## Formation energy, transverse speed of sound, mean nearest-neighbour distance and shear modulus of crystals that contain ruthenium

Each row of the table is one of 13 crystals that contain ruthenium, and the columns give the formation energy, transverse speed of sound, mean nearest-neighbour distance and shear modulus. These values were obtained by calculation with MACE-MPA-0 in MACE 0.3.16.

| crystal | structure | formation energy (eV/atom) | transverse speed of sound (km/s) | mean nearest-neighbour distance (Å) | shear modulus (GPa) |
|---|---|---|---|---|---|
| AlRu | CsCl type | −0.665 | 3.9 | 2.6062 | 121 |
| RuWSi | half-Heusler | −0.121 | 2.8 | 2.5345 | 79 |
| Hf4Ru2BN | P-3m1 | −0.670 | 2.1 | 2.4043 | 54 |
| TiRu | CsCl type | −0.767 | 3.5 | 2.6646 | 102 |
| IrRuSe4 | P2_1/c | −0.399 | 3.3 | 2.4916 | 102 |
| Ru3Sb | Pmmn | 0.126 | 2.4 | 2.7350 | 69 |
| FeNiRu2 | C2/m | 0.143 | 3.3 | 2.5923 | 110 |
| Al7NiPt2Ru4 | P4mm | −0.791 | 3.2 | 2.5742 | 94 |
| NiRu2 | P4/nmm | 0.115 | 3.7 | 2.5908 | 149 |
| Ru2Os2GeSn3 | P1 | 0.082 | 2.5 | 2.5592 | 76 |
| Co2NiRu | Cmmm | 0.151 | 3.5 | 2.5568 | 120 |
| Ti3Ru2 | I4/mmm | −0.635 | 3.4 | 2.6482 | 90 |
| CoIrRuW | Pmmm | −0.129 | 3.4 | 2.6634 | 185 |

Start by finding the ends of the range. CoIrRuW has the highest shear modulus in the table, 185 GPa, and Hf4Ru2BN has the lowest shear modulus, 54 GPa. Sort the rows by transverse speed of sound and the shear modulus mostly climbs along with it, so a higher transverse speed of sound usually means a higher shear modulus. The trend breaks for AlRu and CoIrRuW: AlRu has a higher transverse speed of sound (3.9 km/s, against 3.4 km/s for CoIrRuW), but the shear modulus of AlRu is lower, at 121 GPa against 185 GPa.